**Ionisation energy, band gap, electron affinity and surface energy of films with (001) faces**

This table covers 11 films with (001) faces. The columns give ionisation energy, band gap, electron affinity and surface energy, calculated with PBEsol using GPAW.

| crystal | crystal structure | film | ionisation energy (eV) | band gap (eV) | electron affinity (eV) | surface energy (J/m²) |
|---|---|---|---|---|---|---|
| ZrO2(001) | Pnma | 12.9 Å | 7.6 | 3.309 | 4.31 | 1.25 |
| Co2SbAsSe2(001) | P2_1 | 17.4 Å | 4.8 | 0.249 | 4.57 | 1.08 |
| K2MgH2F2(001) | I4/mmm | 19.9 Å | 4.3 | 3.581 | 0.70 | 0.14 |
| SrF2(001) | Pnma | 3.7 Å | 8.6 | 7.014 | 1.56 | 0.39 |
| TiCu4S4(001) | I-42m | 15.7 Å | 5.6 | 0.923 | 4.71 | 0.34 |
| ZrTiO4(001) | P2/c | 5.1 Å | 6.0 | 2.660 | 3.33 | 1.12 |
| PbSe(001) | rock salt | 12.3 Å | 4.4 | 0.801 | 3.63 | 0.23 |
| RbCl(001) | rock salt | 6.5 Å | 6.0 | 4.816 | 1.22 | 0.11 |
| CaZnF4(001) | I4_1/a | 11.0 Å | 8.3 | 5.000 | 3.29 | 0.48 |
| WPbO4(001) | I4_1/a | 6.0 Å | 6.1 | 2.602 | 3.51 | 0.35 |
| TiMoN2O2(001) | C2/m | 6.3 Å | 6.4 | 1.339 | 5.03 | 0.75 |

SrF2(001) has the largest band gap in the table, at 7.014 eV. Co2SbAsSe2(001) has the smallest, at 0.249 eV. Sorting by the band gap roughly sorts the crystals by the electron affinity in reverse. ZrO2(001) and WPbO4(001) go against the tendency. The band gap is larger for ZrO2(001), at 3.309 eV against 2.602 eV. Its electron affinity is still larger, at 4.31 eV against 3.51 eV. SrF2(001) and K2MgH2F2(001) form one more exception. SrF2(001) has the larger band gap of the two, 7.014 eV against 3.581 eV. Its electron affinity is larger all the same, 1.56 eV against 0.70 eV. Averaged over the 3 crystals that contain fluorine, the band gap is 5.198 eV. The remaining crystals give 2.087 eV.